The table lists the band gaps of 6 crystals of space group P3m1, calculated with LDA in PySCF. Before the calculations, each crystal structure was relaxed with r2SCAN. Mean atomic masses follow from the composition and are not outputs of the calculations.

\begin{tabular}{lrr}
\hline
crystal & band gap (eV) & mean atomic mass (u) \\
\hline
Cu3Au3Sn5Bi & 0.0 & 132 \\
PdTeSe & 0.0 & 104 \\
Hf2Si3C5 & 1.2 & 50 \\
SiC & 2.0 & 20 \\
HfGeSnC & 0.0 & 95 \\
Mg2TeSe & 1.5 & 64 \\
\hline
\end{tabular}

A higher mean atomic mass mostly goes with a smaller band gap. The trend does not hold for Mg2TeSe and Hf2Si3C5. Although the mean atomic mass of Mg2TeSe is higher (64 u versus 50 u), its band gap, 1.5 eV, is larger than that of Hf2Si3C5, 1.2 eV. The band gaps given here, computed with LDA, are expected to lie below measured values.